# Crystals that contain cadmium: band gaps

For 11 crystals that contain cadmium, the table gives band gaps. The values come from PBEsol+D3(BJ) calculations run in PySCF. Geometries come from a prior relaxation with r2SCAN. Only the mean atomic mass is not calculated. It is fixed by the formula. Calculations of this kind do not show whether all of these crystals can be made, and some exist only on paper.

| crystal | structure | band gap (eV) | mean atomic mass (u) |
|---|---|---|---|
| CdCl2 | Pnnm | 2.4 | 61.1 |
| CdCl2 | Pbcn | 2.2 | 61.1 |
| CdCl2 | rutile | 2.1 | 61.1 |
| CsCdCl3 | cubic perovskite | 1.5 | 70.3 |
| CsCdBr3 | cubic perovskite | 0.6 | 97.0 |
| Cd2Ge2AsP3 | C2 | 0.5 | 67.2 |
| Cd5TeSe2S2 | I-4m2 | 0.3 | 91.2 |
| Cd2GeSnAsP3 | P1 | 0.3 | 73.0 |
| Cd2Sn2AsP3 | C2 | 0.2 | 78.8 |
| HgCdTe2 | Pmc2_1 | 0.0 | 142.1 |
| Cd2HgTe2Se | P3m1 | 0.0 | 126.6 |

As a rule, the entries with a higher mean atomic mass are those with a smaller band gap. The trend does not hold for CsCdBr3 and Cd2GeSnAsP3. Although the mean atomic mass of CsCdBr3 is higher (97.0 u versus 73.0 u), its band gap is larger (0.6 eV versus 0.3 eV). A mean band gap of 2.0 eV holds for the 4 crystals that contain chlorine, against 0.3 eV for the rest.